For this table we took 11 crystals of space group R3m and ran TPSS calculations in VASP 6.6.1 to get their effective hole mass and minimum direct gap. The structures we used had already been relaxed with PBE, a different method from the one used here. We did not compute the mean atomic mass. We just read it off the chemical formula.

\begin{tabular}{lrrr}
\hline
crystal & hole mass (mₑ) & mean atomic mass (u) & minimum direct gap (eV) \\
\hline
Al2Ga3As4P & 0.151 & 59 & 1.02 \\
Zn3Ga2O6 & 0.905 & 39 & 0.93 \\
TiSiC2 & 1.413 & 25 & 1.39 \\
Al2AsP & 0.293 & 40 & 2.33 \\
AlInCdO4 & 2.815 & 45 & 1.10 \\
AlGaIn2P4 & 0.206 & 56 & 0.96 \\
AlIn3As2P2 & 0.115 & 73 & 0.47 \\
Al5Sb3As2 & 0.232 & 65 & 0.70 \\
Si13Ge & 0.235 & 31 & 1.50 \\
AlGa3As2P2 & 0.174 & 56 & 1.11 \\
B5Sb3As2 & 0.226 & 57 & 0.84 \\
\hline
\end{tabular}

We saw mean atomic mass run against minimum direct gap in the main, so that a larger minimum direct gap usually went with a lower mean atomic mass. One exception was AlGa3As2P2 against Zn3Ga2O6. AlGa3As2P2 had the larger minimum direct gap (1.11 eV against 0.93 eV), yet its mean atomic mass was higher, 56 u against 39 u. For minimum direct gap, the range ran from 0.47 eV for AlIn3As2P2 up to 2.33 eV for Al2AsP.